### Log entry: maximum gap near the Fermi level and substitution energy of silicon-doped crystals

For 11 silicon-doped crystals I ran PBEsol calculations in ABINIT to get the maximum gap near the Fermi level and substitution energy. The values are in the table.

| crystal | crystal structure | defect | max. gap near the Fermi level (eV) | substitution energy (eV) |
|---|---|---|---|---|
| AlInCdO4 | R3m | Si-doped, cell of 28 atoms | 0.92 | 1.1 |
| Al4GaP5 | R3m | Si-doped, cell of 30 atoms | 0.96 | 2.4 |
| Ga3AsP2 | P3m1 | Si-doped, cell of 24 atoms | 1.02 | 1.6 |
| InGaZnO4 | R3m | Si-doped, cell of 28 atoms | 1.18 | -1.2 |
| Al2Ga3As2P3 | R3m | Si-doped, cell of 30 atoms | 1.23 | 1.4 |
| AlGa2InP4 | P-42m | Si-doped, cell of 32 atoms | 1.24 | 1.4 |
| ScGaN2 | P3m1 | Si-doped, cell of 36 atoms | 2.01 | -0.3 |
| Ga2O3 | R-3c | Si-doped, cell of 40 atoms | 2.51 | -0.3 |
| Sc2GaInO6 | R3 | Si-doped, cell of 40 atoms | 2.99 | -0.4 |
| BN | wurtzite | Si-doped, cell of 36 atoms | 3.00 | 11.1 |
| AlGaO3 | R3c | Si-doped, cell of 40 atoms | 3.63 | 3.4 |

I get the lowest substitution energy for Si-doped InGaZnO4 (-1.2 eV) and the highest substitution energy for Si-doped BN (11.1 eV). In these crystals the substitution energy and the maximum gap near the Fermi level look unrelated.

The defects here are neutral. Their energies refer to exchanging atoms with the pure elements.